Listed here are 7 crystals of space group P4/mmm with their density and mean nearest-neighbour distance, as calculated with PBEsol in VASP 6.6.1. Unlike the other columns, the mean atomic mass comes from the formula and not from any calculation.

| crystal | mean atomic mass (u) | density (g/cm³) | mean nearest-neighbour distance (Å) |
|---|---|---|---|
| Rb2BrF | 67 | 3.365 | 3.216 |
| RbAgBr2 | 88 | 4.762 | 3.122 |
| Cs2CuSbBr6 | 93 | 4.788 | 2.862 |
| Sc2SeN | 46 | 4.864 | 2.496 |
| NaZn4As3 | 64 | 5.221 | 2.620 |
| Zr3InCN3 | 55 | 7.469 | 2.279 |
| Ni6SiGe | 57 | 8.801 | 2.447 |

On the whole, the mean nearest-neighbour distance is smaller where the density is higher. The mean nearest-neighbour distance of NaZn4As3 is larger than that of Sc2SeN (2.620 Å against 2.496 Å), even though NaZn4As3 has the higher density (5.221 g/cm³ against 4.864 g/cm³). Of the crystals listed, Rb2BrF has the largest mean nearest-neighbour distance, 3.216 Å, and Zr3InCN3 the smallest, 2.279 Å.